Here are mean nearest-neighbour distance and energy above the bulk for 15 single layers that contain sulfur. The calculations used rev-vdW-DF2 and were carried out in VASP 6.6.1.

| crystal | mean nearest-neighbour distance (Å) | energy above the bulk (J/m²) |
|---|---|---|
| FeC2S2N2 | 1.42 | 0.244 |
| W3TeSe2S3 | 2.48 | 0.390 |
| Zn2In2S5 | 2.40 | 0.748 |
| ReMo2Se3S3 | 2.44 | 0.400 |
| Ge4Te2SeS | 2.58 | 0.500 |
| NbS2Br2 | 2.40 | 0.237 |
| NbW3SeS7 | 2.43 | 0.410 |
| TaWS4 | 2.43 | 0.430 |
| PbSnS2 | 2.63 | 0.479 |
| PtSnSe2S2 | 2.49 | 0.362 |
| SnBiSbS4 | 2.78 | 0.305 |
| Sc2Te2S | 2.70 | 0.325 |
| Fe2SeS | 2.19 | 0.394 |
| Cr3CoS4Br4 | 2.37 | 0.260 |
| CoSO | 2.01 | 0.645 |

The energies above the bulk and the mean nearest-neighbour distances in this table are not clearly related. The mean nearest-neighbour distance ranges from 1.42 Å for FeC2S2N2 to 2.78 Å for SnBiSbS4.